This table lists the outward shift of the neighbours and maximum shift of a host atom of 11 point defects in crystals that contain indium, calculated with PBEsol in the unnamed plane-wave code.

```
crystal      crystal structure                                                 defect  mean outward shift of neighbours (Å)  max. shift of a host atom (Å)
AlGaInSb2P              C222_1                           Ga vacancy, cell of 23 atoms                                -0.386                          0.421
In5Sn                      R32  In vacancy (next to 10 In and 2 Sn), cell of 23 atoms                                -0.067                          0.112
GaInAs2                   P3m1            As vacancy (next to 4 Ga), cell of 31 atoms                                -0.177                          0.654
InAlN2                     R3m                           In vacancy, cell of 27 atoms                                 0.032                          0.197
AlIn2As3                  P3m1   As vacancy (next to 1 Al and 3 In), cell of 23 atoms                                -0.230                          0.343
GaIn7Sb7As                  Cm      Sb-on-In antisite (site 6 of 7), cell of 32 atoms                                 0.112                          0.169
GaInBiAs                   R3m                           As vacancy, cell of 27 atoms                                -0.555                          1.622
AlGa2In2As5                R3m      As-on-Ga antisite (site 2 of 2), cell of 40 atoms                                 0.086                          0.121
GaIn3As4                    Cm      As-on-In antisite (site 3 of 3), cell of 32 atoms                                -0.028                          0.074
Sc3InN4                   Cmmm             Sc vacancy (site 2 of 2), cell of 31 atoms                                 0.140                          0.152
Al5In3N8                    Pm              N vacancy (site 2 of 8), cell of 31 atoms                                -0.054                          0.240
```

In most cases, the crystals with a larger maximum shift of a host atom show a smaller outward shift of the neighbours. The In vacancy in InAlN2 doesn't follow this tendency: its maximum shift of a host atom is larger than that of the In vacancy in In5Sn (0.197 Å against 0.112 Å), yet its outward shift of the neighbours is larger (0.032 Å against -0.067 Å). The largest maximum shift of a host atom in the table belongs to the As vacancy in GaInBiAs, at 1.622 Å, and the smallest maximum shift of a host atom belongs to the As-on-In antisite in GaIn3As4, at 0.074 Å.